# Substitution energy, maximum gap near the Fermi level, change in volume per atom and distance to the site's neighbours in rubidium-doped crystals

The table below lists the substitution energy, maximum gap near the Fermi level, change in volume per atom and distance to the site's neighbours of 9 rubidium-doped crystals, all calculated with PBEsol in the unnamed plane-wave code.

```
crystal   crystal structure                      defect  substitution energy (eV)  max. gap near the Fermi level (eV)  change in volume (%)  mean distance to neighbours (Å)
BaY2O4               spinel  Rb-doped, cell of 56 atoms                       4.6                                3.38                  0.32                            2.584
Sr3V2O8                R-3m  Rb-doped, cell of 52 atoms                       5.3                                3.60                  1.20                            2.750
BaWO4                I4_1/a  Rb-doped, cell of 24 atoms                       5.5                                4.64                  1.70                            2.836
KNaMg2F6             P4/mmm  Rb-doped, cell of 40 atoms                       0.2                                6.50                  0.67                            2.853
KNbO3                  P4mm  Rb-doped, cell of 40 atoms                       0.4                                1.56                  0.53                            2.854
BaTiO3                  R3m  Rb-doped, cell of 45 atoms                       4.8                                2.31                  0.06                            2.862
BaO               NiAs type  Rb-doped, cell of 36 atoms                       3.6                                2.59                  0.29                            2.887
K2Na3Br5             I4/mmm  Rb-doped, cell of 50 atoms                       0.1                                3.98                  0.78                            3.255
Ba2MgAs2             Cmc2_1  Rb-doped, cell of 30 atoms                       2.3                                0.92                  0.28                            3.394
```

No crystal here exceeds Rb-doped KNaMg2F6 in maximum gap near the Fermi level, which reaches 6.50 eV, and none falls below Rb-doped Ba2MgAs2, at 0.92 eV. As a rule of thumb, the maximum gap near the Fermi level follows the change in volume per atom here. A crystal whose change in volume per atom is larger mostly has a maximum gap near the Fermi level that is larger. One exception is Rb-doped Sr3V2O8. Its change in volume per atom of 1.20 % is larger than the 0.67 % of Rb-doped KNaMg2F6, but its maximum gap near the Fermi level, at 3.60 eV, is smaller than that of Rb-doped KNaMg2F6, at 6.50 eV. These defects carry no charge, and their energies are calculated for atoms exchanged with the pure elements.